### Progress table: density, volume per atom and lattice parameter c of crystals of the NiAs type

The table below lists the density, volume per atom and lattice parameter c I have calculated so far for 7 crystals of the NiAs type, using rSCAN in GPAW 26.7.0.

| crystal | density (g/cm³) | volume per atom (Å³) | c (Å) |
|---|---|---|---|
| SnSb | 6.82 | 29.29 | 7.453 |
| ZnSe | 6.34 | 18.89 | 6.117 |
| AlAs | 4.68 | 18.07 | 5.902 |
| NbS | 6.70 | 15.49 | 6.614 |
| TiS | 4.49 | 14.77 | 6.403 |
| ZrN | 7.31 | 11.95 | 5.472 |
| GaN | 7.20 | 9.65 | 5.047 |

On the whole, a larger volume per atom is mostly found in the crystals whose lattice parameter c is larger. The trend fails for NbS and ZnSe. NbS leads in lattice parameter c, 6.614 Å to 6.117 Å, and yet its volume per atom of 15.49 Å³ is smaller than the 18.89 Å³ of ZnSe. Among these results, GaN has the smallest lattice parameter c (5.047 Å) and SnSb the largest lattice parameter c (7.453 Å).